The table below lists the mean nearest-neighbour distance and surface energy of 6 films with (100) faces that contain oxygen, all calculated with MACE-MPA-0 in MACE.

\begin{tabular}{lrrrr}
\hline
crystal & crystal structure & film & mean nearest-neighbour distance (Å) & surface energy (J/m²) \\
\hline
Zn2GeSn2O8(100) & C2/m & 15.6 Å & 1.97 & 0.258 \\
Na2La2Sb2O(100) & Imm2 & 7.0 Å & 2.66 & 0.540 \\
Mg3ZnO4(100) & I4/mmm & 10.7 Å & 2.12 & 0.713 \\
GeO2(100) & rutile & 4.4 Å & 1.84 & 0.840 \\
Sr2TiSnO6(100) & I4/m & 8.4 Å & 2.06 & 1.010 \\
ZrHfO4(100) & P2\_1 & 10.1 Å & 2.07 & 1.491 \\
\hline
\end{tabular}

The surface energy ranges from 0.258 J/m² for Zn2GeSn2O8(100) to 1.491 J/m² for ZrHfO4(100). Within this table, the surface energy and the mean nearest-neighbour distance show no clear relation to each other.